# Density, band gap and mean nearest-neighbour distance in crystals that contain silicon

This table gives calculated values of the density, band gap and mean nearest-neighbour distance for 16 crystals that contain silicon. The calculations were carried out with PBE+D3 in SIESTA.

| crystal | density (g/cm³) | band gap (eV) | mean nearest-neighbour distance (Å) |
|---|---|---|---|
| Cd4SiSnO8 (P2/m) | 7.074 | 0.56 | 2.06 |
| Cu2HgSiSe4 (I-4) | 6.039 | 0.19 | 2.41 |
| Si2GeSnO8 (Immm) | 5.393 | 1.78 | 1.84 |
| Si2GeSnO8 (Pmmm) | 5.381 | 1.63 | 1.84 |
| MgZn2CdSi2O8 (C2/m) | 5.144 | 2.15 | 1.82 |
| SiGeO4 (Cmmm) | 5.114 | 2.34 | 1.83 |
| LaAlSi (I4_1md) | 4.791 | 0.00 | 2.71 |
| Al2Ga2SiO8 (C2/m) | 4.405 | 3.15 | 1.83 |
| SiO2 (I4_1/amd) | 3.780 | 5.79 | 1.77 |
| Mg2SiO4 (Pbam) | 3.697 | 4.41 | 1.88 |
| Si2As2O (Cmc2_1) | 3.677 | 1.07 | 1.97 |
| Si3N4 (P6_3/m) | 3.133 | 4.08 | 1.75 |
| Si2GeO6 (C222) | 2.810 | 4.34 | 1.65 |
| Na2SiO3 (Cmc2_1) | 2.611 | 4.00 | 1.86 |
| SiO2 (P6_222) | 2.397 | 5.60 | 1.63 |
| SiS2 (P2_1/c) | 2.208 | 2.85 | 2.16 |

Of all the entries, SiS2 shows the lowest density and Cd4SiSnO8 the highest, with values of 2.208 g/cm³ and 7.074 g/cm³ respectively. The density and the band gap tend to move in opposite directions: most crystals with a higher density have a smaller band gap. The comparison of SiO2 (I4_1/amd) with SiS2 runs against this pattern. Although SiO2 (I4_1/amd) has a higher density (3.780 g/cm³ versus 2.208 g/cm³), its band gap of 5.79 eV is larger than that of SiS2 (2.85 eV). Little separates Mg2SiO4 and Si2As2O in density (3.697 g/cm³ and 3.677 g/cm³), but their band gap clearly differs, at 4.41 eV and 1.07 eV respectively. Grouping the table shows a difference in density: a mean of 5.949 g/cm³ for the 3 crystals that contain tin, and 3.831 g/cm³ for the rest.